The table lists the maximum atomic spin moment, volume per atom, density and density of states near the Fermi level of 7 crystals that contain arsenic, calculated with PBEsol in Quantum ESPRESSO 7.5.

| crystal | max. spin moment of an atom (μB) | volume per atom (Å³) | density (g/cm³) | DOS within 0.2 eV of the Fermi level (states/eV per atom) |
|---|---|---|---|---|
| BaCo2As2 (I4/mmm) | 0.0 | 18.8 | 7.16 | 0.94 |
| VNiAs (half-Heusler) | 1.5 | 14.2 | 7.19 | 0.93 |
| MnAs (Pnma) | 1.7 | 13.6 | 7.91 | 0.55 |
| Fe3As (Pm-3n) | 2.3 | 11.7 | 8.57 | 0.66 |
| Mn2AlAs3 (P-6m2) | 2.9 | 16.6 | 6.02 | 0.62 |
| Mn2Cu2SbAs (P4mm) | 3.4 | 15.2 | 7.88 | 0.61 |
| Mn2Cu2PbAs (P4mm) | 3.6 | 15.9 | 9.03 | 0.46 |

In most cases, a crystal whose maximum atomic spin moment is larger has a lower density of states near the Fermi level. Mn2AlAs3 and MnAs run against this tendency. Mn2AlAs3 has the larger maximum atomic spin moment, 2.9 μB against 1.7 μB, but its density of states near the Fermi level, 0.62 states/eV per atom, is higher than the 0.55 states/eV per atom of MnAs.

Highest value of density of states near the Fermi level: BaCo2As2, 0.94 states/eV per atom. Lowest value: Mn2Cu2PbAs, 0.46 states/eV per atom. Mean density of states near the Fermi level: 0.56 states/eV per atom for the 4 crystals that contain manganese, 0.84 states/eV per atom for the rest.